Using GPAW 26.7.0, GLLB-SC calculations were carried out for 10 crystals of space group R3m that contain sulfur. The table holds their calculated band gaps. The crystal structures had been relaxed with LDA before these calculations. No calculation was needed for the mean atomic mass, which followed from the formula.

```
crystal	mean atomic mass (u)	band gap (eV)
Al2CS	25	1.99
Be3CdSe3S	51	4.25
Mg3CdSe3S	57	4.06
Zn3CdSe3S	72	2.38
MgHgS2	72	1.91
Sn4Se3S5	73	1.23
CdPbS2	96	2.34
HgPbS2	118	1.59
Cd3HgTe3S	119	0.94
Cd6Hg2Te6SeS	122	0.87
```

Across the table, the band gap ranged from 0.87 eV for Cd6Hg2Te6SeS to 4.25 eV for Be3CdSe3S. In general, the band gap was smaller where the mean atomic mass was higher. Mg3CdSe3S (mean atomic mass 57 u, band gap 4.06 eV) and Al2CS (mean atomic mass 25 u, band gap 1.99 eV) did not fit: the crystal with the higher mean atomic mass had the larger band gap. For the 4 entries that contain mercury, the mean band gap came to 1.33 eV. For the others it came to 2.71 eV.